Calculated mean nearest-neighbour distance, formation energy and band gap of crystals of space group Cm

I calculated the mean nearest-neighbour distance, formation energy and band gap of 10 crystals of space group Cm with rev-vdW-DF2, using VASP, and collect the results in the table below.

```
crystal      mean nearest-neighbour distance (Å)  formation energy (eV/atom)  band gap (eV)
GeSn2Se3S3                                 2.575                      −0.332          0.391
Al5In3Se8                                  2.486                      −0.646          1.124
ReMo2Se3S3                                 2.445                      −0.649          0.000
Bi6Te3Se2S4                                2.877                      −0.322          0.861
CuSn7O8                                    2.155                      −1.187          0.000
Ge2Bi3SbTe8                                3.011                      −0.148          0.295
Be2BrCl3                                   2.061                      −1.494          5.872
Pt4TeSe7                                   2.552                      −0.370          0.000
Bi4Te5Se                                   2.954                      −0.190          0.000
NbW3SeS7                                   2.429                      −0.978          0.000
```

In this set, the mean nearest-neighbour distance is largest for Ge2Bi3SbTe8 and smallest for Be2BrCl3, at 3.011 Å and 2.061 Å respectively. The ranking by mean nearest-neighbour distance coincides exactly with the ranking by formation energy.